# Estimated Vickers hardness and bulk modulus for crystals that contain arsenic

This page collects calculated estimated Vickers hardness and bulk modulus for 11 crystals that contain arsenic. The calculations used PET-OMAD-S+D3(BJ) as implemented in UPET 0.3.1.

| crystal | structure | estimated Vickers hardness (GPa) | bulk modulus (GPa) |
|---|---|---|---|
| Al5In3As4P4 | P1 | 5.0 | 73.58 |
| GaInAs2 | Pmm2 | 4.5 | 62.67 |
| Al2GaIn2As5 | R3m | 4.5 | 64.75 |
| In4As3P | Amm2 | 4.0 | 61.73 |
| Al4Ga2AsP5 | Cm | 6.4 | 83.71 |
| Al2In4B2Sb3As5 | P1 | 4.2 | 65.11 |
| Al4AsP3 | Amm2 | 6.1 | 83.17 |
| Al4SbAs3 | R3m | 4.9 | 66.18 |
| Ga4In4As7P | Pm | 4.5 | 64.20 |
| In2AsP | P3m1 | 4.1 | 64.08 |
| Al4AsP3 | P-43m | 6.0 | 83.03 |

Sorting by estimated Vickers hardness roughly sorts by bulk modulus too: a higher estimated Vickers hardness mostly goes with a higher bulk modulus. The tendency does not hold for GaInAs2 and Al2In4B2Sb3As5. With an estimated Vickers hardness of 4.5 GPa against 4.2 GPa, GaInAs2 still has a bulk modulus of 62.67 GPa, which is lower than the 65.11 GPa of Al2In4B2Sb3As5.